Listed below are 15 crystals of space group P3m1 that contain carbon together with their density, elastic constant C11, elastic constant C12 and elastic constant C13, as calculated in MACE 0.3.16 at the MACE-MPA-0 level.

```json
[
  {"crystal": "Si11C", "density (g/cm³)": 2.35, "C11 (GPa)": 155.16, "C12 (GPa)": 54.94, "C13 (GPa)": 48},
  {"crystal": "Si3C", "density (g/cm³)": 2.74, "C11 (GPa)": 100.79, "C12 (GPa)": 40.36, "C13 (GPa)": 83},
  {"crystal": "Si12Sn3C", "density (g/cm³)": 3.44, "C11 (GPa)": 114.07, "C12 (GPa)": 52.51, "C13 (GPa)": 35},
  {"crystal": "VAlC2", "density (g/cm³)": 3.82, "C11 (GPa)": 290.44, "C12 (GPa)": 206.66, "C13 (GPa)": 81},
  {"crystal": "Si2GeC3", "density (g/cm³)": 4.11, "C11 (GPa)": 415.80, "C12 (GPa)": 104.52, "C13 (GPa)": 63},
  {"crystal": "CdSiSeC", "density (g/cm³)": 4.83, "C11 (GPa)": 46.23, "C12 (GPa)": 49.45, "C13 (GPa)": 43},
  {"crystal": "HfSi4Ge2C3", "density (g/cm³)": 5.55, "C11 (GPa)": 216.66, "C12 (GPa)": 122.67, "C13 (GPa)": 82},
  {"crystal": "SrHfCO", "density (g/cm³)": 6.64, "C11 (GPa)": 143.74, "C12 (GPa)": 82.21, "C13 (GPa)": 77},
  {"crystal": "HfNb2SiC2", "density (g/cm³)": 8.43, "C11 (GPa)": 336.62, "C12 (GPa)": 127.96, "C13 (GPa)": 143},
  {"crystal": "PtSiSnC", "density (g/cm³)": 8.71, "C11 (GPa)": 113.37, "C12 (GPa)": 72.54, "C13 (GPa)": 97},
  {"crystal": "Nb6WC2N5", "density (g/cm³)": 9.03, "C11 (GPa)": 507.35, "C12 (GPa)": 242.88, "C13 (GPa)": 208},
  {"crystal": "ZrHfCN", "density (g/cm³)": 9.87, "C11 (GPa)": 466.58, "C12 (GPa)": 167.00, "C13 (GPa)": 104},
  {"crystal": "Ta2V2CN3", "density (g/cm³)": 11.05, "C11 (GPa)": 532.10, "C12 (GPa)": 180.06, "C13 (GPa)": 144},
  {"crystal": "HfMoC", "density (g/cm³)": 11.60, "C11 (GPa)": 361.99, "C12 (GPa)": 136.11, "C13 (GPa)": 137},
  {"crystal": "Hf5NbC3N3", "density (g/cm³)": 12.44, "C11 (GPa)": 496.19, "C12 (GPa)": 166.88, "C13 (GPa)": 155}
]
```

The highest density in the table belongs to Hf5NbC3N3, at 12.44 g/cm³, and the lowest to Si11C, at 2.35 g/cm³. The density and the elastic constant C13 tend to rise together: a higher density mostly goes with a higher elastic constant C13. The trend does not hold for CdSiSeC and Si3C. Although the density of CdSiSeC is higher (4.83 g/cm³ against 2.74 g/cm³), its elastic constant C13 of 43 GPa is lower than the 83 GPa of Si3C. Of the crystals in the table, 4 contain nitrogen. Their density averages 10.60 g/cm³, against 5.66 g/cm³ for the others.

Some of these crystals exist only on paper, and calculations of this kind do not show whether all of them can be made.